**A table of minimum direct gap and electron affinity for films that contain magnesium**

Using HSE06 in VASP 6.6.1, we calculated the minimum direct gap and electron affinity of 7 films that contain magnesium, and the results are listed below. The structures used here had been relaxed beforehand with a different method, PBEsol.

| crystal | crystal structure | film | minimum direct gap (eV) | electron affinity (eV) |
|---|---|---|---|---|
| CaMgTe2(110) | – | 9 Å, Mg at the surface | 1.62 | 4.0 |
| MgS2(11-20) | R-3m | 9.8 Å | 2.36 | 3.5 |
| MgSnN2(11-20) | R3m | 3.4 Å | 2.40 | 3.9 |
| Mg5Zn10Te9Se6(100) | – | 11 Å, Se at the surface | 2.48 | 3.5 |
| Mg2ZnCdO4(11-20) | P3m1 | 5.0 Å | 3.29 | 3.3 |
| MgTe(11-20) | wurtzite | 16.0 Å | 3.41 | 3.0 |
| MgZn2CdS4(11-20) | R3m | 9.8 Å | 3.43 | 3.3 |

For electron affinity, the extremes are CaMgTe2(110) (4.0 eV), with the largest value, and MgTe(11-20) (3.0 eV), with the smallest value. On the whole, minimum direct gap and electron affinity pull in opposite directions here: where the minimum direct gap is larger, the electron affinity is usually smaller. Exceptions exist. For MgSnN2(11-20), the minimum direct gap is 2.40 eV and the electron affinity 3.9 eV, for MgS2(11-20) they are 2.36 eV and 3.5 eV, so the minimum direct gap of MgSnN2(11-20) is larger while its electron affinity is larger.